For 9 point defects in crystals that contain sulfur, the table gives the density of states near the Fermi level, change in volume per atom and distance to the site's neighbours as PBEsol calculations in VASP 6.6.1 yield them.

\begin{tabular}{lrrrrr}
\hline
crystal & crystal structure & defect & DOS within 0.4 eV of the Fermi level (states/eV per atom) & change in volume (\%) & mean distance to neighbours (Å) \\
\hline
Al2CS & R3m & 14.3\% P & 0.180 & 0.196 & 1.8008 \\
LiScTaS4 & P2/m & 25\% Cl & 0.381 & 8.604 & 2.8994 \\
CoPdSO & R3m & F-doped, cell of 28 atoms & 0.462 & 0.673 & 2.1076 \\
Zr2CS & P6\_3/mmc & 6.25\% Hf & 0.224 & -0.214 & 2.2770 \\
CoSbS & Pmn2\_1 & Nb-doped, cell of 24 atoms & 0.228 & -0.558 & 2.3833 \\
TiWCS & P-6m2 & Ta-doped, cell of 32 atoms & 0.429 & 0.375 & 2.1768 \\
PtTeS & P3m1 & Sb-doped, cell of 27 atoms & 0.262 & -0.281 & 2.6591 \\
Co9S8 & Fm-3m & Cu-doped, cell of 34 atoms & 0.493 & 2.591 & 2.3935 \\
In3Bi3S8 & R-3m & Zn-doped, cell of 28 atoms & 0.206 & -2.372 & 2.5763 \\
\hline
\end{tabular}

- Of all entries, Cu-doped Co9S8 shows the highest density of states near the Fermi level (0.493 states/eV per atom), while Al2CS with 14.3% P shows the lowest (0.180 states/eV per atom).
- On the whole, the change in volume per atom grows with the density of states near the Fermi level: where the density of states near the Fermi level is higher, the change in volume per atom is mostly larger too.
- One exception involves Nb-doped CoSbS and Al2CS with 14.3% P. Although Nb-doped CoSbS has the higher density of states near the Fermi level, with 0.228 states/eV per atom against 0.180 states/eV per atom, its change in volume per atom of −0.558 % is smaller than that of Al2CS with 14.3% P, 0.196 %.
- We also find the reverse behaviour for F-doped CoPdSO and LiScTaS4 with 25% Cl: the density of states near the Fermi level of F-doped CoPdSO (0.462 states/eV per atom) is higher than that of LiScTaS4 with 25% Cl (0.381 states/eV per atom), but the change in volume per atom of F-doped CoPdSO (0.673 %) is smaller than that of LiScTaS4 with 25% Cl (8.604 %).